For 7 crystals that contain indium, the elastic constant C33, effective electron mass, shear modulus and refractive index given here were obtained from calculations with PBEsol, performed in the unnamed plane-wave code.

| crystal | structure | C33 (GPa) | electron mass (mₑ) | shear modulus (GPa) | long-wavelength refractive index |
|---|---|---|---|---|---|
| Sc2AlIn2N5 | R3m | 403 | 0.59 | 117.35 | 2.93 |
| Sc3GaInN5 | R3m | 399 | 0.52 | 111.02 | 3.07 |
| ScAl2InN4 | I-4 | 202 | 0.31 | 70.53 | 2.45 |
| YInF6 | P4/mmm | 217 | 0.57 | 31.94 | 1.44 |
| NaInS2 | I-42d | 24 | 0.27 | 8.82 | 2.15 |
| AlGaIn2O6 | P-6m2 | 298 | 0.23 | 83.02 | 2.07 |
| ScIn3O6 | R3 | 221 | 0.27 | 66.53 | 2.21 |

The table shows a tendency for the elastic constant C33 to increase along with the shear modulus, such that crystals with a higher shear modulus mostly have a higher elastic constant C33. ScAl2InN4 and YInF6 do not follow the tendency. The shear modulus is 70.53 GPa for ScAl2InN4 and 31.94 GPa for YInF6, so higher for ScAl2InN4, while the elastic constant C33 of ScAl2InN4 (202 GPa) is lower than that of YInF6 (217 GPa). The values of the shear modulus span the interval between 8.82 GPa, found for NaInS2, and 117.35 GPa, found for Sc2AlIn2N5.